Density of states near the Fermi level, work function and surface energy for a set of films with (100) faces

The values in the table below are the density of states near the Fermi level, work function and surface energy of 11 films with (100) faces, calculated with PBEsol using VASP.

| crystal | crystal structure | film | DOS within 0.2 eV of the Fermi level (states/eV per atom) | work function (eV) | surface energy (J/m²) |
|---|---|---|---|---|---|
| NiRuMo(100) | C2/m | 9.3 Å | 1.03 | 4.53 | 2.716 |
| CoRh(100) | C2/m | 16.6 Å | 1.40 | 5.16 | 2.356 |
| Hf2Cu(100) | I4/mmm | 4.7 Å | 1.49 | 3.67 | 2.232 |
| WSiGe(100) | Ibam | 8.0 Å | 0.66 | 4.53 | 2.188 |
| LaAl3Cu(100) | I4mm | 8.5 Å | 0.63 | 3.97 | 1.447 |
| CaMnFeAs2(100) | I-4m2 | 5.7 Å | 0.74 | 3.76 | 1.415 |
| Pt4SiGe(100) | C2/m | 13.3 Å | 0.26 | 5.07 | 1.359 |
| CoSbS(100) | Pmn2_1 | 9.0 Å | 0.69 | 4.83 | 1.276 |
| Cu3Se2(100) | P-42_1m | 6.2 Å | 0.71 | 5.39 | 1.152 |
| SrNiAgAs2(100) | I-4m2 | 6.4 Å | 0.49 | 3.87 | 0.866 |
| MgCuSe2(100) | Pmn2_1 | 8.0 Å | 0.56 | 5.83 | 0.368 |

The surface energy follows the density of states near the Fermi level fairly well, in the sense that crystals whose density of states near the Fermi level is higher mostly have a higher surface energy too. An example that does not follow the pattern is Cu3Se2(100), whose density of states near the Fermi level of 0.71 states/eV per atom exceeds the 0.63 states/eV per atom of LaAl3Cu(100), while the surface energy of Cu3Se2(100) (1.152 J/m²) is lower than that of LaAl3Cu(100) (1.447 J/m²). Hf2Cu(100) and NiRuMo(100) go against it too, since Hf2Cu(100) has the higher density of states near the Fermi level (1.49 states/eV per atom against 1.03 states/eV per atom) and yet its surface energy is lower than that of NiRuMo(100) (2.232 J/m² against 2.716 J/m²). The density of states near the Fermi level ranges from 0.26 states/eV per atom for Pt4SiGe(100) up to 1.49 states/eV per atom for Hf2Cu(100).